Data brief: formation energy and mean nearest-neighbour distance of crystals of two elements

The table lists the formation energy and mean nearest-neighbour distance of 15 crystals of two elements, calculated with PET-MAD-S 1.6 in UPET 0.3.1.

| crystal | structure | formation energy (eV/atom) | mean nearest-neighbour distance (Å) |
|---|---|---|---|
| SnC3 | P-4m2 | 1.4450 | 1.796 |
| Nb2N3 | P-3m1 | -0.9281 | 1.853 |
| Mo2N | I4_1/amd | -0.3279 | 2.094 |
| TiP | P6_3/mmc | -1.3174 | 2.465 |
| MoP | rock salt | 0.0142 | 2.476 |
| TiW | Pmmn | 0.2359 | 2.651 |
| YP | P6_3/mmc | -1.6461 | 2.766 |
| Al7Ag | Cmmm | -0.0024 | 2.820 |
| Hg2Ge | antifluorite | 0.3272 | 2.893 |
| Bi7As | R3m | 0.0084 | 2.926 |
| InSe | rock salt | -0.5564 | 2.933 |
| Mg3Hg | P6_3/mmc | -0.1474 | 3.025 |
| BaAu2 | P6/mmm | -0.8261 | 3.028 |
| Mg5Au | R32 | -0.1898 | 3.034 |
| BaGe | Cmcm | -0.7428 | 3.056 |

In this set, the formation energy did not follow the mean nearest-neighbour distance in any clear way. TiP and MoP had nearly the same mean nearest-neighbour distance (2.465 Å and 2.476 Å) but clearly different formation energies (-1.3174 eV/atom and 0.0142 eV/atom). Of all entries, BaGe gave the largest mean nearest-neighbour distance (3.056 Å) and SnC3 the smallest (1.796 Å).